For 11 crystals of two elements I calculated the elastic constant C11 and elastic constant C44 with rSCAN, using GPAW 26.7.0. The results are in the table below.

```
crystal    structure  C11 (GPa)  C44 (GPa)
TlBr       rock salt         45       2.55
CuI      zinc blende         55      22.03
BaCl2       fluorite         56      10.69
CuBr     zinc blende         57      16.62
CuCl     zinc blende         65      12.49
LaZn       CsCl type         72      36.65
BaSe       rock salt         89      16.62
InP      zinc blende         99      46.90
BaS        rock salt        100      19.42
GaP      zinc blende        145      71.48
AlNi       CsCl type        226     130.85
```

As a rule, the higher the elastic constant C11, the higher the elastic constant C44, although the trend is not strict. CuCl does not fit the trend. Compared with CuI, its elastic constant C11 is higher (65 GPa against 55 GPa), while its elastic constant C44 is lower (12.49 GPa against 22.03 GPa). In the series CuCl 65 GPa, CuBr 57 GPa, CuI 55 GPa, only one element changes, moving down its group, and the elastic constant C11 goes down every time. Elastic constant C11 ranges from 45 GPa for TlBr up to 226 GPa for AlNi.